### Calculated formation energy, net spin moment per atom and volume per atom in crystals that contain oxygen

Calculated formation energy, net spin moment per atom and volume per atom are given here for 9 crystals that contain oxygen. The method is PBE+U, and the program is VASP. Mean atomic masses come from the chemical formula alone.

| crystal | formation energy (eV/atom) | net moment per atom (μB) | mean atomic mass (u) | volume per atom (Å³) |
|---|---|---|---|---|
| VZnTlO4 (P2_1) | −1.989 | 0.000 | 54.96 | 17.7 |
| GaCd2FeO5 (Cc) | −1.693 | 0.000 | 47.82 | 12.7 |
| Nb2MnCo2O8 (C2/c) | −2.383 | 0.846 | 37.43 | 11.9 |
| Li3VO3 (Fmm2) | −2.117 | 0.071 | 17.11 | 10.6 |
| CdFe6O8 (I4/m) | −1.336 | 0.000 | 38.36 | 11.2 |
| Na3NiAg3O4 (P6_3mc) | −0.869 | 0.000 | 46.84 | 16.5 |
| MnZn2SiO5 (P4/nmm) | −2.226 | 0.556 | 32.64 | 11.4 |
| CsMnAlO4 (Imm2) | −2.326 | 0.429 | 39.83 | 18.7 |
| MgNi6O8 (P-1) | −1.105 | 0.400 | 33.63 | 13.0 |

The 3 crystals that contain manganese have a mean net spin moment per atom of 0.610 μB. For the others the mean is 0.079 μB. In most pairs of crystals, the one with the higher formation energy has the smaller net spin moment per atom. Compare MgNi6O8 with VZnTlO4. The formation energy of MgNi6O8 is higher: −1.105 eV/atom against −1.989 eV/atom. The net spin moment per atom of MgNi6O8 is larger: 0.400 μB against 0.000 μB.

Calculations of this kind do not show whether all of these crystals can be made. Some of them exist only on paper.